This report covers 14 point defects in crystals that contain aluminium. For each of them I calculated the defect formation energy and maximum shift of a host atom with SevenNet-0+D3(BJ) in SevenNet 0.13.0, and the table gives the values.

```
crystal       crystal structure                                                defect  defect formation energy (eV)  max. shift of a host atom (Å)
YScAl2In2N6                P3m1             N vacancy (site 2 of 6), cell of 35 atoms                          1.81                           0.25
Al4GaInAs2P4                 C2                     Ga interstitial, cell of 49 atoms                          1.92                           0.21
Al2GaP3                    P3m1                    P-on-Ga antisite, cell of 24 atoms                          1.32                           0.08
ScAl5N6                      R3             N vacancy (site 2 of 4), cell of 23 atoms                          5.57                           0.11
Al2In3P5                   Imm2                          Al vacancy, cell of 29 atoms                          3.46                           0.39
MgAl2SiO6                 P-3m1                   Mg-on-Al antisite, cell of 40 atoms                          3.06                           0.12
Al2Ga3BSb5As                 Cm                      B interstitial, cell of 25 atoms                          1.36                           0.80
AlIn3N4                   P-43m                           N vacancy, cell of 31 atoms                          2.02                           0.34
Al2PN                       R3m                           N vacancy, cell of 27 atoms                          3.95                           0.34
Sc2Al3GaN6                   Cm            Sc vacancy (site 1 of 2), cell of 35 atoms                          9.51                           0.19
Al3Ga2As5                   R3m                      F interstitial, cell of 31 atoms                         −2.25                           0.33
Zn2AlGa3O8                 R-3m                   Al-on-Zn antisite, cell of 28 atoms                         −1.91                           0.15
Al2SbAs                    P3m1  Al vacancy (next to 1 As and 3 Sb), cell of 35 atoms                          1.05                           0.35
YAlO3                      Imma                           Y vacancy, cell of 39 atoms                         12.20                           0.22
```

Of the crystals in the table, the B interstitial in Al2Ga3BSb5As has the largest maximum shift of a host atom (0.80 Å) and the P-on-Ga antisite in Al2GaP3 the smallest maximum shift of a host atom (0.08 Å). The values of defect formation energy do not follow the maximum shift of a host atom in any obvious way.

All defects I consider are neutral. Their energies refer to atoms exchanged with the pure elements.